## Formation energy, elastic constant C33 and elastic constant C11 of crystals of space group P6_3/mmc that contain sulfur

Calculations with PET-OMAD-S in UPET 0.3.1 were carried out for 8 crystals of space group P6_3/mmc that contain sulfur, and the resulting formation energy, elastic constant C33 and elastic constant C11 are collected in the table.

```
crystal,formation energy (eV/atom),C33 (GPa),C11 (GPa)
NaLiS2,-0.9029,65.6,55
BaSnS3,-1.0961,100.6,81
ScInS2,-1.3592,111.3,91
BaTaS3,-1.5515,135.1,84
BaNbS3,-1.5369,146.4,80
AlInS3,-0.7656,151.8,115
Sn2CS,0.4478,209.8,148
Hf2SN2,-1.9031,270.2,295
```

Elastic constant C33 and elastic constant C11 follow each other loosely: the crystals with a higher elastic constant C33 are mostly those with a higher elastic constant C11. A counterexample is given by BaNbS3 and ScInS2. Although BaNbS3 has the higher elastic constant C33 (146.4 GPa against 111.3 GPa), a lower elastic constant C11 is obtained for it (80 GPa against 91 GPa). The highest elastic constant C33 in the table is found for Hf2SN2 (270.2 GPa), and the lowest elastic constant C33 for NaLiS2 (65.6 GPa).